Here are the calculated distance to the site's neighbours and change in volume per atom of 10 antimony-doped crystals. Method: PBE+D3(BJ), run in VASP 6.6.1.

```
crystal      crystal structure                                                                 defect  mean distance to neighbours (Å)  change in volume (%)
TaMoSe2S2                P-6m2                                             Sb-doped, cell of 24 atoms                            2.687                  3.54
HfTeS                    P-6m2                                             Sb-doped, cell of 24 atoms                            2.854                  3.18
TiSnS4                   P-3m1                                             Sb-doped, cell of 24 atoms                            2.570                  3.12
MoSnSe2S2                 P3m1                                             Sb-doped, cell of 24 atoms                            2.770                  2.12
Te                          C2  Sb-doped, +1.5% biaxial strain in the (11-20) plane, cell of 24 atoms                            2.957                  0.13
Hf4Se7S                     Cm                                             Sb-doped, cell of 24 atoms                            2.930                  0.09
ZrHfSe4                  P-3m1                                             Sb-doped, cell of 24 atoms                            2.915                 -0.26
Mo4Te3Se2S3               P3m1                                             Sb-doped, cell of 36 atoms                            2.769                 -0.50
GaIn3Te2Se2               P3m1                                             Sb-doped, cell of 32 atoms                            2.801                 -0.88
SnSeS                   P6_3mc   Sb-doped, +1.6% biaxial strain in the (0001) plane, cell of 24 atoms                            2.690                 -1.44
```

We see no clear link between the distance to the site's neighbours and the change in volume per atom here. The 3 crystals that contain tin have a mean distance to the site's neighbours of 2.677 Å. For the others, the mean is 2.845 Å.